Band gaps across a set of crystals of space group R-3

In the following table, 8 crystals of space group R-3 are compared by their band gaps. These values come from calculations with PBE in FLEUR. Before these calculations, the crystal structures were relaxed with r2SCAN, which is another method. The column with the mean atomic mass follows from the formula alone and is not a calculated result.

```
crystal     band gap (eV)  mean atomic mass (u)
Sc3AlO6             4.093                    26
Mg6WTeO12           3.535                    32
HfTeH2O6            3.087                    40
Mg6TeSeO12          2.878                    27
ZrTeH2O6            2.859                    32
AlIn3O6             1.779                    47
La2ScFeO6           0.457                    47
W6Mo                0.000                   171
```

- In most cases, a crystal with a larger band gap has a lower mean atomic mass.
- Mg6WTeO12 and Mg6TeSeO12 go against this tendency. Mg6WTeO12 has the larger band gap of the two (3.535 eV against 2.878 eV), but its mean atomic mass (32 u) is higher than that of Mg6TeSeO12 (27 u).
- If the table is split, the 4 crystals that contain tellurium give a mean band gap of 3.090 eV, and the remaining crystals give 1.582 eV.
- Among these crystals, the band gap is largest for Sc3AlO6 (4.093 eV) and smallest for W6Mo (0.000 eV).

These results do not show whether each crystal can be produced in practice, and some of the structures exist only on paper.